## Table of energy above the bulk, minimum direct gap and effective electron mass for single layers

The table lists the energy above the bulk, minimum direct gap and effective electron mass of 15 single layers, calculated with r2SCAN+rVV10 in VASP.

```
crystal     energy above the bulk (J/m²)  minimum direct gap (eV)  electron mass (mₑ)
GaInS2                              0.25                    2.568                0.23
BiSbTe2S                            0.30                    1.306                0.11
ZnGeSn2O4                           0.39                    2.712                1.99
W2TeS3                              0.37                    1.746                0.44
Tl2O                                0.36                    1.180                0.13
GeH                                 0.16                    1.575                0.07
ScInTe3                             0.26                    0.996                0.32
CdH2O2                              0.60                    2.829                0.45
AgBiP2Se6                           0.26                    1.856                0.52
Bi3SbTe5Se                          0.30                    1.340                0.12
WSeS                                0.38                    1.843                0.33
SnPb3O4                             0.43                    2.857                0.47
PbBr2                               0.15                    3.609                0.33
SiSeS                               0.28                    1.791                0.25
GaInSe3                             0.31                    0.836                0.16
```

With 3.609 eV, the minimum direct gap of PbBr2 is the largest in the table. The minimum direct gap of GaInSe3, 0.836 eV, is the smallest. Crystals with a larger effective electron mass tend to have a larger minimum direct gap as well, though not without exception. Not every pair follows the tendency. AgBiP2Se6 has the larger effective electron mass (0.52 mₑ, compared with 0.33 mₑ for PbBr2), yet its minimum direct gap is smaller (1.856 eV, compared with 3.609 eV).